The table covers 11 crystals of space group P-6m2 that contain silicon. Its columns give the minimum optical phonon frequency and mean nearest-neighbour distance. Every value comes from a calculation with SevenNet-l3i5 in SevenNet.

```
crystal,min. optical phonon at Γ (cm⁻¹),mean nearest-neighbour distance (Å)
Ru4SiPb,-105,2.567
In2CdSiO6,-208,1.958
MgNi4Si,-56,2.352
Mo2SiC,122,2.293
InNi4Si,-83,2.377
Na6SiO,-206,2.684
Sc2CuSiN4,93,1.933
PdRu4Si,-113,2.507
Pd8SiGe3,39,2.577
Ni4SiSn,-71,2.385
Ga2CdSiO6,-277,1.885
```

In mean nearest-neighbour distance, Na6SiO leads the table with 2.684 Å. Ga2CdSiO6 comes last with 1.885 Å. The mean nearest-neighbour distance and the minimum optical phonon frequency are not clearly related here. With 1.958 Å and 1.933 Å, the mean nearest-neighbour distance of In2CdSiO6 and Sc2CuSiN4 is nearly the same. The minimum optical phonon frequency of In2CdSiO6 is −208 cm⁻¹, that of Sc2CuSiN4 is 93 cm⁻¹.

A negative entry in the phonon table marks an imaginary frequency. Such a mode means the structure is unstable in this form. Not every crystal here is known to be makeable. Some exist only on paper. Calculations like these cannot settle that.